Calculated net spin moment per atom and work function of films with (100) faces

Each row is one of 11 films with (100) faces, and the columns give its net spin moment per atom and work function as calculated with PBEsol using the unnamed code.

| crystal | crystal structure | film | net moment per atom (μB) | work function (eV) |
|---|---|---|---|---|
| Li10V3Cr2Al5O20(100) | – | 10 Å, Cr at the surface | 0.30 | 3.2 |
| ZrCoH3(100) | Cmcm | 3.5 Å | 0.23 | 3.7 |
| Zr3MnCo2B3C3(100) | – | 10 Å, Mn at the surface | 0.23 | 4.3 |
| MnFe5(100) | C2/m | 10.2 Å | 1.98 | 4.4 |
| Mn3Co3H2F10(100) | – | 10 Å, H at the surface | 1.26 | 4.4 |
| Fe3CoNi3(100) | Imm2 | 6.2 Å | 1.70 | 4.4 |
| Ni5Pd(100) | C2/m | 15.1 Å | 0.63 | 4.7 |
| Co4Pd3(100) | C2/m | 10.4 Å | 1.16 | 4.7 |
| MnCo2WP2(100) | Pmn2_1 | 7.1 Å | 0.44 | 4.8 |
| FeCoB2(100) | Pmn2_1 | 4.5 Å | 0.35 | 5.2 |
| VO2(100) | rutile | 11.3 Å | 0.33 | 5.7 |

The largest work function in the table belongs to VO2(100) (5.7 eV), the smallest to Li10V3Cr2Al5O20(100) (3.2 eV). The net spin moment per atom does not follow the work function in any clear way here.